This table holds band gap and volume per atom of 12 crystals of space group R32, all worked out by calculation in Quantum ESPRESSO 7.5 with PBE.

| crystal | band gap (eV) | volume per atom (Å³) |
|---|---|---|
| NaLiNb2Se6 | 0.000 | 23.7 |
| NaLiNb2S6 | 0.000 | 20.5 |
| Ti3S2 | 0.000 | 16.6 |
| Sr2SiCO6 | 3.360 | 15.8 |
| SrSc2NbO6 | 0.000 | 13.1 |
| SrSc2TiO6 | 2.268 | 12.9 |
| LaY3B4O12 | 3.883 | 12.9 |
| BaAl2PbO6 | 0.000 | 11.7 |
| NaLiNb2O6 | 2.282 | 11.6 |
| LaSc3B4O12 | 4.290 | 11.4 |
| YScAl2O6 | 4.060 | 10.0 |
| MgZrAl2O6 | 3.755 | 9.7 |

A larger volume per atom tends to go with a smaller band gap, though not in every case. One exception: Sr2SiCO6 has a larger volume per atom than BaAl2PbO6, 15.8 Å³ against 11.7 Å³, but a larger band gap, 3.360 eV against 0.000 eV. A further exception is LaY3B4O12 against NaLiNb2O6. Its volume per atom is larger, 12.9 Å³ to 11.6 Å³, but its band gap, 3.883 eV, is larger than the 2.282 eV of NaLiNb2O6. Mean volume per atom: 12.1 Å³ for the 9 crystals that contain oxygen, 20.3 Å³ for the rest. Measured band gaps are usually larger than those from PBE.